# The elastic constant C11 and elastic constant C12 of crystals of space group F-43m that contain copper

Below you will find 11 crystals of space group F-43m that contain copper, each with its elastic constant C11 and elastic constant C12. These numbers were calculated, not measured: the method is MACE-MPA-0, and the program is MACE 0.3.16.

```
crystal	C11 (GPa)	C12 (GPa)
AlCu2Ag	112	115
FeCoCuPb	107	128
AlCdNiCu	90	117
Mn2CuPt	125	148
InCu2Ag	96	104
CuAgPtSn	103	120
Cu2AuSb	74	110
NbAlCuPt	171	179
MnCoCuPb	131	118
ZnCuRh4O8	195	140
AlNiCu2	147	142
```

The elastic constant C12 runs from 104 GPa for InCu2Ag up to 179 GPa for NbAlCuPt. As a general tendency, the elastic constant C11 is higher where the elastic constant C12 is higher. The trend is not followed by FeCoCuPb and MnCoCuPb. The elastic constant C12 of FeCoCuPb is higher (128 GPa, against 118 GPa for MnCoCuPb), while the elastic constant C11 of FeCoCuPb, at 107 GPa, is lower than the 131 GPa of MnCoCuPb. On average, the elastic constant C12 is 149 GPa for the 3 crystals that contain platinum and 122 GPa for the remaining ones.